**Calculated lattice parameter a and density of states near the Fermi level across crystals of the CsCl type**

The table below lists the lattice parameter a and density of states near the Fermi level of 10 crystals of the CsCl type, all calculated with revTPSS in VASP.

```
crystal   a (Å)  DOS within 0.2 eV of the Fermi level (states/eV per atom)
InSn     3.7303                                                       0.51
ZrOs     3.2532                                                       0.20
ZnNi     2.8166                                                       0.56
TaMo     3.2049                                                       0.60
FePt     3.0186                                                       1.19
FeNi     2.8114                                                       1.40
HfRu     3.2103                                                       0.21
PtSi     3.0426                                                       0.31
MgRh     3.0896                                                       0.55
FePd     3.0086                                                       1.23
```

For density of states near the Fermi level, the extremes are FeNi (1.40 states/eV per atom), with the highest value, and ZrOs (0.20 states/eV per atom), with the lowest value. There is a general tendency for the lattice parameter a to be smaller in crystals whose density of states near the Fermi level is higher. Counterexample: InSn, density of states near the Fermi level 0.51 states/eV per atom, lattice parameter a 3.7303 Å, against HfRu, density of states near the Fermi level 0.21 states/eV per atom, lattice parameter a 3.2103 Å. The density of states near the Fermi level is higher for InSn, the lattice parameter a larger. Consider the series FeNi 1.40 states/eV per atom, FePd 1.23 states/eV per atom, FePt 1.19 states/eV per atom, where one element moves down its group. Each step lowers the density of states near the Fermi level. On average, the density of states near the Fermi level is 1.27 states/eV per atom for the 3 crystals that contain iron, and 0.42 states/eV per atom for the others.